### Overview of Fermi velocities for crystals of two elements

I've put the Fermi velocities of 11 crystals of two elements into the table below. The figures come from WC calculations run in FLEUR MaX-R8.1. These calculations start from structures relaxed earlier with r2SCAN. Unlike the other values, the mean atomic mass does not depend on the calculations, only on the formula.

```
crystal             mean Fermi velocity (×10⁵ m/s)  mean atomic mass (u)
GeSe (CsCl type)                               7.5                 75.80
Li3La (P4/mmm)                                 1.7                 39.93
WMo3 (P2/m)                                    7.0                117.92
CdSe (rock salt)                               4.3                 95.69
MgAl (Fd-3m)                                  10.0                 25.64
NbW2 (CdI2 type)                               7.9                153.53
ReW2 (Fmmm)                                    6.7                184.63
CuAg3 (Cu3Au type)                             9.7                 96.79
NbB2 (P6/mmm)                                  8.2                 38.18
In3Cu (Cu3Au type)                            12.9                102.00
ZnSe (rock salt)                               5.0                 72.18
```

In3Cu has the highest Fermi velocity in the table, at 12.9 ×10⁵ m/s, and Li3La the lowest, at 1.7 ×10⁵ m/s. The mean atomic mass does not follow the Fermi velocity in any clear way in this set.